The table lists band gap and formation energy for 13 crystals of four elements, calculated with PBE in ABINIT.

```
crystal	band gap (eV)	formation energy (eV/atom)
ZrHf2TiO8 (C222)	3.0	-3.332
Ba2HfTiO6 (Amm2)	2.9	-3.215
Ba2TaBiO6 (Fm-3m)	2.7	-2.501
HfCdMoO6 (P312)	2.2	-2.203
ZrTiGe2O6 (P4mm)	1.7	-2.197
TiNbPb2O6 (P4mm)	0.0	-2.124
Zr2HfTiSe8 (I-42m)	0.3	-1.020
Mg3Cd3Se2S4 (P3m1)	1.7	-0.987
KAgPdBr4 (Pmmm)	0.8	-0.770
AlGaIn2S6 (P-6m2)	0.2	-0.599
Cd6TeSe2S3 (P3m1)	0.0	-0.589
Al3Ga2In3N8 (P3m1)	0.6	-0.500
HgSiBiN (P3m1)	0.0	0.484
```

Formation energy ranges from -3.332 eV/atom for ZrHf2TiO8 to 0.484 eV/atom for HgSiBiN. In general, where the band gap is larger, the formation energy is lower.

Al3Ga2In3N8 and TiNbPb2O6 deviate from this tendency. Al3Ga2In3N8 has the larger band gap of the two (0.6 eV against 0.0 eV), yet its formation energy is higher than that of TiNbPb2O6 (-0.500 eV/atom against -2.124 eV/atom). Splitting the table into the 6 crystals that contain oxygen and the remainder gives mean formation energies of -2.595 eV/atom and -0.569 eV/atom, respectively.